Table of substitution energy and maximum gap near the Fermi level for tungsten-doped crystals

The substitution energy and maximum gap near the Fermi level shown here for 12 tungsten-doped crystals come from PBEsol calculations run in Quantum ESPRESSO.

| crystal | crystal structure | defect | substitution energy (eV) | max. gap near the Fermi level (eV) |
|---|---|---|---|---|
| ScTaO4 | I4_1md | W-doped, cell of 36 atoms | 3.57 | 2.621 |
| MoS2 | – | W-doped, sheet, cell of 36 atoms | 0.18 | 1.790 |
| TaBO4 | I4_1/amd | W-doped, cell of 36 atoms | 3.98 | 2.497 |
| LiTa2AgO6 | R3 | W-doped, cell of 40 atoms | 3.28 | 1.562 |
| NaLiTa2O6 | R3 | W-doped, cell of 40 atoms | 3.23 | 2.578 |
| MgNb2O6 | P-42_1m | W-doped, cell of 36 atoms | 2.69 | 2.301 |
| LiTaO3 | R3c | W-doped, cell of 40 atoms | 3.43 | 2.963 |
| AlInO3 | R3c | W-doped, cell of 40 atoms | 2.46 | 2.603 |
| YTaO4 | P2/c | W-doped, cell of 24 atoms | 3.64 | 3.133 |
| MnMoO4 | P2/c | W-doped, cell of 24 atoms | -0.56 | 0.498 |
| V2AlAuO7 | C2 | W-doped, cell of 33 atoms | 1.83 | 1.518 |
| Ta2O5 | Pbam | W-doped, cell of 28 atoms | 3.42 | 2.788 |

The substitution energy ranges from -0.56 eV for W-doped MnMoO4 up to 3.98 eV for W-doped TaBO4. On the whole, a larger maximum gap near the Fermi level goes along with a higher substitution energy in this table. Not every pair fits. The maximum gap near the Fermi level of W-doped Ta2O5 is larger than that of W-doped TaBO4 (2.788 eV against 2.497 eV), and still the substitution energy of W-doped Ta2O5 is lower (3.42 eV against 3.98 eV). The defects are neutral, and their energies are for atoms exchanged with the pure elements.